Here are 8 crystals of space group Pnma that contain aluminium with their band gap and mean nearest-neighbour distance. The values come from r2SCAN calculations run in the unnamed plane-wave code.

```
crystal,band gap (eV),mean nearest-neighbour distance (Å)
AlHO2,6.58,1.38
Al2GeO4F2,5.23,1.78
ScAlO3,4.02,1.84
YAlO3,6.26,1.97
AlSiP3,0.52,2.26
Al2Ru,0.00,2.56
Al2Os,0.00,2.58
TiAl,0.00,2.73
```

At the top end for mean nearest-neighbour distance is TiAl with 2.73 Å. At the bottom is AlHO2 with 1.38 Å. The band gap and the mean nearest-neighbour distance tend to move in opposite directions here. Where the band gap is larger, the mean nearest-neighbour distance is usually smaller. YAlO3 and Al2GeO4F2 go against it. The band gap of YAlO3 is larger than that of Al2GeO4F2 (6.26 eV and 5.23 eV), but the mean nearest-neighbour distance of YAlO3 is larger: 1.97 Å compared with 1.78 Å.